**A table of lattice parameter a and longitudinal speed of sound for crystals with the wurtzite structure**

Here, 9 crystals with the wurtzite structure are listed with their lattice parameter a and longitudinal speed of sound. Each value was computed with PBE+D3(BJ) in VASP 6.6.1.

```
crystal   a (Å)  longitudinal speed of sound (km/s)
HgSe     4.3701                               2.851
CdSe     4.3268                               3.501
CdS      4.1476                               4.106
ZnSe     3.9933                               4.326
InP      4.1592                               4.737
GaAs     4.0029                               4.862
InN      3.5573                               5.394
ZnO      3.2616                               5.826
GaN      3.1960                               7.285
```

In most cases, a higher longitudinal speed of sound goes with a smaller lattice parameter a. Comparing InP and CdS shows an exception. The longitudinal speed of sound is higher for InP (4.737 km/s) than for CdS (4.106 km/s). The lattice parameter a, however, is larger for InP (4.1592 Å) than for CdS (4.1476 Å). Among these crystals, the lattice parameter a is largest for HgSe, with 4.3701 Å. It is smallest for GaN, with 3.1960 Å.